## Calculated minimum optical phonon frequency, maximum zone-centre phonon frequency without LO shift and Debye temperature of crystals of four elements

Using UPET 0.3.1 at the PET-OMAD-S level, the minimum optical phonon frequency, maximum zone-centre phonon frequency without LO shift and Debye temperature were computed for 14 crystals of four elements, and the table below reports them. The mean atomic mass is taken from the chemical formula and does not depend on the calculations.

```
crystal,min. optical phonon at Γ (cm⁻¹),"max. phonon at Γ, no LO shift (cm⁻¹)",mean atomic mass (u),elastic Debye temperature (K)
BaAlGeH (P3m1),103,1229.03,59,326
MgZnW2O8 (P2),92,887.24,49,417
Y2Sc2AlN5 (I4/mmm),-226,796.22,36,748
AlWCN (P3m1),110,722.87,59,367
Sc3Al2InN6 (Cm),98,708.67,32,526
TiTaNbC3 (I4mm),146,692.65,60,627
Zr2MoC2N (P3m1),128,625.62,53,645
Zr2HfTiN4 (P2/m),137,584.44,58,589
Zr3HfAlN3 (P-6m2),42,562.89,65,519
ZrTiMo2Si8 (Pm),108,432.24,46,490
AlIn4AsP4 (R3m),35,425.03,69,294
AlGaIn2As4 (P-42m),42,326.09,78,268
In2Au2Te3S (C2),21,295.08,130,155
Cd2Hg6SeS7 (Cm),15,285.06,108,161
```

Across the table, crystals with a higher Debye temperature mostly have a lower mean atomic mass, although the link is not strict. The tendency does not hold for TiTaNbC3 and MgZnW2O8. Here the crystal with the higher Debye temperature is TiTaNbC3 (627 K against 417 K), but the mean atomic mass of TiTaNbC3 (60 u) is higher than that of MgZnW2O8 (49 u). The tendency is broken by Zr2MoC2N and Sc3Al2InN6 as well, since Zr2MoC2N has the higher Debye temperature (645 K against 526 K) while its mean atomic mass, 53 u, is higher than the 32 u of Sc3Al2InN6. The highest Debye temperature in this set belongs to Y2Sc2AlN5 (748 K), and the lowest Debye temperature belongs to In2Au2Te3S (155 K). The phonon frequencies are tabulated with imaginary values shown as negative, and a structure with any such value is not stable in the form that was calculated. The calculations say nothing about whether each of these crystals can be made, and a number of them exist only on paper.